# Computed density and volume per atom for crystals that contain lead

The table lists the calculated density and volume per atom of 10 crystals that contain lead, obtained at the PBE level with VASP 6.6.1. The mean atomic mass in the table was not a result of the calculations. It followed directly from the chemical formula.

```
crystal              mean atomic mass (u)  density (g/cm³)  volume per atom (Å³)
LiRuPb (P-6m2)                        105             10.4                  16.8
Ir2Pb (cubic Laves)                   197             17.4                  18.8
Ag2Pb (P4/nmm)                        141             10.3                  22.7
Y2Be2Pb (I4/mmm)                       81              5.8                  22.9
AuMo3Pb (Pm-3m)                       138              9.8                  23.5
TiPb3O (Pm-3m)                        137              9.6                  23.6
PbSe3 (Cu3Au type)                    111              7.6                  24.2
SiPbS3 (P4mm)                          66              3.9                  28.5
Sn2Pb3Se5 (R-3m)                      125              7.1                  29.2
AuPb5 (P4/mmm)                        205              9.0                  37.8
```

No crystal in the table exceeded the volume per atom of AuPb5, which came to 37.8 Å³, and none fell below the 16.8 Å³ of LiRuPb. Broadly, the crystals with the higher densities were those with the smaller volumes per atom. Not every pair followed this tendency. AuPb5 had the higher density (9.0 g/cm³ against 5.8 g/cm³ for Y2Be2Pb), yet its volume per atom was larger: 37.8 Å³ against 22.9 Å³. What made AuPb5 denser than Y2Be2Pb was the mass of its atoms, 205 u on average compared with 81 u. Density is the mean atomic mass divided by the volume per atom, and the heavier atoms of AuPb5 outweighed its larger volume per atom. PBE usually gives volumes slightly larger than measured ones, and so densities slightly too low.